Listed in the table are the density and volume per atom of 12 crystals that contain iron, computed with SevenNet-0 using the SevenNet code. Do not mistake the mean atomic mass for a computed property, because it comes straight from the formula of each crystal.

| crystal | structure | density (g/cm³) | mean atomic mass (u) | volume per atom (Å³) |
|---|---|---|---|---|
| Al2InFe3Co6 | Immm | 7.85 | 57.5 | 12.168 |
| FeCoNi2PdPt3 | Pmm2 | 14.33 | 115.5 | 13.377 |
| CrFe2Si | Heusler | 7.36 | 47.9 | 10.823 |
| FePO4 | Cmcm | 3.73 | 25.1 | 11.204 |
| LaFe2P2 | I4/mmm | 6.53 | 62.5 | 15.890 |
| MnFeNi9Pt | Amm2 | 10.11 | 69.5 | 11.420 |
| TaFe8W3 | P3m1 | 13.21 | 98.3 | 12.355 |
| FePt | I4_1/amd | 14.98 | 125.5 | 13.903 |
| FeF3 | R-3c | 3.32 | 28.2 | 14.108 |
| Fe2NiPt | Cmmm | 12.06 | 91.4 | 12.576 |
| LiFeSe2 | I4_1/amd | 5.19 | 55.2 | 17.667 |
| MnFe6 | C2/m | 8.27 | 55.7 | 11.185 |

- At one end of the range is LiFeSe2, whose volume per atom is largest in the table at 17.667 Å³, and at the other end is CrFe2Si, whose volume per atom is smallest, at 10.823 Å³.
- There is no obvious tendency connecting volume per atom and mean atomic mass in this table, so one cannot be used to guess the other.
- FePO4 and MnFeNi9Pt have nearly the same volume per atom, 11.204 Å³ and 11.420 Å³, but clearly different values of mean atomic mass: 25.1 u and 69.5 u.